**The ionisation energy, minimum direct gap and electron affinity of films with (11-20) faces**

The table below lists the ionisation energy, minimum direct gap and electron affinity of 9 films with (11-20) faces, all calculated with HSEsol in VASP 6.6.1. The atomic positions and cell shapes come from an earlier relaxation with r2SCAN, a different method from the one used for the values themselves.

| crystal | crystal structure | film | ionisation energy (eV) | minimum direct gap (eV) | electron affinity (eV) |
|---|---|---|---|---|---|
| InN(11-20) | wurtzite | 7.1 Å | 5.96 | 1.3 | 4.721 |
| Pb2TeS(11-20) | R-3m | 6.7 Å | 4.67 | 0.5 | 4.476 |
| AlGeP(11-20) | P3m1 | 7.8 Å | 5.46 | 1.1 | 4.443 |
| ScInO3(11-20) | R3c | 10.8 Å | 7.60 | 3.4 | 4.198 |
| ZnSiN2(11-20) | P3m1 | 9.1 Å | 5.90 | 2.3 | 3.592 |
| RbPb2AsBr2(11-20) | P-6m2 | 8.6 Å | 4.45 | 1.3 | 3.239 |
| Si3Sn(11-20) | P3m1 | 6.0 Å, H-capped | 5.54 | 3.0 | 2.859 |
| AlBN2(11-20) | P3m1 | 10.0 Å | 5.91 | 3.9 | 2.071 |
| Y2ScAlO6(11-20) | P-6m2 | 3.5 Å | 6.92 | 5.0 | 1.925 |

There is a general tendency in the table for a larger electron affinity to go along with a smaller minimum direct gap. The tendency does not hold everywhere. Compared with RbPb2AsBr2(11-20), ScInO3(11-20) has a larger electron affinity (4.198 eV against 3.239 eV) but a larger minimum direct gap (3.4 eV against 1.3 eV).